Table: work function and density of states near the Fermi level of films with (010) faces that contain iridium

The table lists work function and density of states near the Fermi level for 8 films with (010) faces that contain iridium, calculated with r2SCAN in VASP. Geometries come from an earlier relaxation with PBEsol.

| crystal | crystal structure | film | work function (eV) | DOS within 0.2 eV of the Fermi level (states/eV per atom) |
|---|---|---|---|---|
| PtIr(010) | Pmmn | 5.8 Å | 5.6 | 1.4 |
| TiIrSi2(010) | P2_1/m | 6.0 Å | 4.7 | 0.6 |
| IrTe2(010) | C2/m | 4.0 Å | 4.5 | 0.6 |
| IrRuO4(010) | – | 10 Å, O at the surface | 6.0 | 0.5 |
| NiIrGe2(010) | P2_1/m | 5.4 Å | 4.8 | 0.4 |
| PtIrSi2(010) | P2_1/m | 7.1 Å | 4.9 | 0.4 |
| Al4Cu5Ir(010) | C2/m | 6.0 Å | 4.7 | 0.4 |
| Al3Cu2Ir(010) | Cmmm | 18.8 Å | 4.8 | 0.3 |

Knowing the density of states near the Fermi level of a crystal here says little about its work function. The density of states near the Fermi level ranges from 0.3 states/eV per atom for Al3Cu2Ir(010) to 1.4 states/eV per atom for PtIr(010).